Density, volume per atom and band gap computed for a set of crystals that contain barium

The values of density, volume per atom and band gap shown here for 10 crystals that contain barium were obtained from calculations with r2SCAN+rVV10, run in VASP 6.6.1. The mean atomic mass in the table comes from the formula of each crystal rather than from the calculations.

<table>
<tr><th>crystal</th><th>density (g/cm³)</th><th>volume per atom (Å³)</th><th>mean atomic mass (u)</th><th>band gap (eV)</th></tr>
<tr><td>BaCaTi2O6 (P4mm)</td><td>5.081</td><td>12.06</td><td>36.91</td><td>2.26</td></tr>
<tr><td>BaSrTi2O6 (P4mm)</td><td>5.619</td><td>12.31</td><td>41.67</td><td>2.25</td></tr>
<tr><td>Ba2ZnWO6 (Fm-3m)</td><td>7.741</td><td>13.30</td><td>61.99</td><td>3.26</td></tr>
<tr><td>Ba2TiSnO6 (Fm-3m)</td><td>6.701</td><td>13.31</td><td>53.72</td><td>3.41</td></tr>
<tr><td>Ba2ZrPbO6 (I4/m)</td><td>7.348</td><td>15.12</td><td>66.91</td><td>2.73</td></tr>
<tr><td>BaO2 (I4/mmm)</td><td>5.600</td><td>16.74</td><td>56.44</td><td>2.60</td></tr>
<tr><td>BaPd5 (P6/mmm)</td><td>9.704</td><td>19.09</td><td>111.57</td><td>0.00</td></tr>
<tr><td>BaMgSi3 (I-4m2)</td><td>3.680</td><td>22.19</td><td>49.18</td><td>0.00</td></tr>
<tr><td>BaPbAsCl (Pmm2)</td><td>5.820</td><td>32.45</td><td>113.73</td><td>0.00</td></tr>
<tr><td>BaSn2 (CdI2 type)</td><td>5.883</td><td>35.26</td><td>124.92</td><td>0.00</td></tr>
</table>

Crystals with a higher mean atomic mass tend to have a larger volume per atom as well, though not in every case. The tendency does not hold for Ba2ZnWO6 and BaMgSi3. Although the mean atomic mass of Ba2ZnWO6 is higher (61.99 u compared with 49.18 u), its volume per atom of 13.30 Å³ is smaller than the 22.19 Å³ of BaMgSi3. The mean volume per atom is 13.81 Å³ for the 6 crystals that contain oxygen and 27.25 Å³ for all other entries.